**Films with (10-10) faces and their calculated work function and density of states near the Fermi level**

Calculated values of work function and density of states near the Fermi level are given below for 7 films with (10-10) faces. All were obtained with PBE using CP2K. The crystal structures were relaxed beforehand with PBEsol.

```json
[
  {"crystal": "TaN(10-10)", "crystal structure": "P-62m", "film": "12.0 Å", "work function (eV)": 4.44, "DOS within 0.2 eV of the Fermi level (states/eV per atom)": 0.337},
  {"crystal": "NbN(10-10)", "crystal structure": "NiAs type", "film": "7.7 Å", "work function (eV)": 3.47, "DOS within 0.2 eV of the Fermi level (states/eV per atom)": 0.452},
  {"crystal": "TaNbN2(10-10)", "crystal structure": "P-3m1", "film": "5.0 Å", "work function (eV)": 4.49, "DOS within 0.2 eV of the Fermi level (states/eV per atom)": 0.596},
  {"crystal": "CoSn(10-10)", "crystal structure": "P6/mmm", "film": "12.1 Å", "work function (eV)": 4.20, "DOS within 0.2 eV of the Fermi level (states/eV per atom)": 0.781},
  {"crystal": "ZrRuP(10-10)", "crystal structure": "P-62m", "film": "5.6 Å", "work function (eV)": 3.63, "DOS within 0.2 eV of the Fermi level (states/eV per atom)": 0.820},
  {"crystal": "Pd(10-10)", "crystal structure": "hcp", "film": "11.8 Å", "work function (eV)": 5.09, "DOS within 0.2 eV of the Fermi level (states/eV per atom)": 2.055},
  {"crystal": "LuY(10-10)", "crystal structure": "R-3m", "film": "5.0 Å", "work function (eV)": 3.11, "DOS within 0.2 eV of the Fermi level (states/eV per atom)": 2.557}
]
```

The values in the table give no indication of a clear link between the work function and the density of states near the Fermi level. For the 3 crystals that contain nitrogen, the density of states near the Fermi level averages 0.462 states/eV per atom, whereas the remaining crystals average 1.553 states/eV per atom. Among the crystals listed, LuY(10-10) has the highest density of states near the Fermi level, at 2.557 states/eV per atom, and TaN(10-10) the lowest, at 0.337 states/eV per atom.